With r2SCAN in the unnamed code, the band gaps were calculated for 11 crystals of space group C2/m that contain antimony. The table collects the results. The geometries come from an earlier relaxation with PBEsol. No calculation is needed for the mean atomic mass, which follows from the formula alone.

```
crystal,mean atomic mass (u),band gap (eV)
Ni3Sn2Sb2,94,0.00
MnRhSb6,111,0.00
In2BiSbTe4,134,0.00
MnCoSb6,106,0.00
Sr4RuSbO8,50,0.00
Tl2BiSbTe4,156,0.29
Sr4RhSbO8,50,0.30
SrCaCd4Sb4,106,0.48
B2SbN3,31,0.60
Na2BiSbTe4,111,1.10
K2BiSbTe4,115,1.12
```

For the crystals that contain bismuth, 4 in number, the mean band gap is 0.63 eV. The rest come to 0.20 eV. Knowing the band gap of a crystal here says little about its mean atomic mass.